Computed band gap and mean nearest-neighbour distance of crystals of space group P6_3/mmc that contain oxygen

Quantum ESPRESSO was used to compute the band gap and mean nearest-neighbour distance of 8 crystals of space group P6_3/mmc that contain oxygen with PBEsol. The table collects the results. The mean atomic mass is simply worked out from the chemical formula, not from the calculations.

```
crystal  mean atomic mass (u)  band gap (eV)  mean nearest-neighbour distance (Å)
ScInO2                     48            0.0                               2.1384
NaInO2                     42            0.9                               2.1368
LaAuO2                     92            2.5                               2.1013
YAgO2                      57            2.6                               2.0899
BaCoO3                     49            0.0                               2.0543
GaAuO2                     75            0.0                               2.0182
LaAlO3                     43            3.4                               1.9664
VCuO2                      37            0.0                               1.8926
```

The mean atomic mass and the band gap vary here without a clear connection. Band gaps calculated with PBEsol are usually smaller than measured ones.